### Change in volume per atom and distance to the site's neighbours in silicon-doped crystals

None of the numbers in this table were measured. They are the change in volume per atom and distance to the site's neighbours of 15 silicon-doped crystals, computed with PBEsol in GPAW 26.7.0.

| crystal | crystal structure | defect | change in volume (%) | mean distance to neighbours (Å) |
|---|---|---|---|---|
| GaCuSe2 | I-42d | Si-doped, cell of 32 atoms | 0.343 | 2.441 |
| Zn2PI | R3m | Si-doped, cell of 28 atoms | 0.815 | 2.352 |
| MgZnGe2O6 | R3 | Si-doped, cell of 40 atoms | −1.157 | 1.821 |
| AlB2AsP2 | Imm2 | Si-doped, cell of 30 atoms | −0.961 | 2.296 |
| AlBP2 | R3m | Si-doped, cell of 28 atoms | 2.520 | 2.311 |
| AlIn2AsP2 | I-4m2 | Si-doped, cell of 30 atoms | −0.169 | 2.541 |
| Ge3C | P3m1 | Si-doped, cell of 32 atoms | −0.447 | 2.330 |
| Al2BAs3 | P3m1 | Si-doped, cell of 36 atoms | 2.343 | 2.531 |
| AlGa5As6 | P3m1 | Si-doped, cell of 48 atoms | 0.421 | 2.415 |
| CaGaGe | P6_3/mmc | Si-doped, cell of 36 atoms | −0.332 | 2.499 |
| CuBS2 | I-42d | Si-doped, cell of 32 atoms | 2.575 | 2.161 |
| NbAs | I4_1md | Si-doped, cell of 36 atoms | −0.167 | 2.596 |
| Ge3SnSe8 | P-4 | Si-doped, cell of 24 atoms | −0.479 | 2.288 |
| GaBAs2 | R3m | Si-doped, cell of 28 atoms | −0.965 | 2.339 |
| C | diamond | Si-doped, cell of 32 atoms | 5.094 | 1.752 |

The distance to the site's neighbours does not appear to follow the change in volume per atom in any clear way for this set of crystals. No crystal here exceeds Si-doped C in change in volume per atom, which reaches 5.094 %, and none falls below Si-doped MgZnGe2O6, at −1.157 %.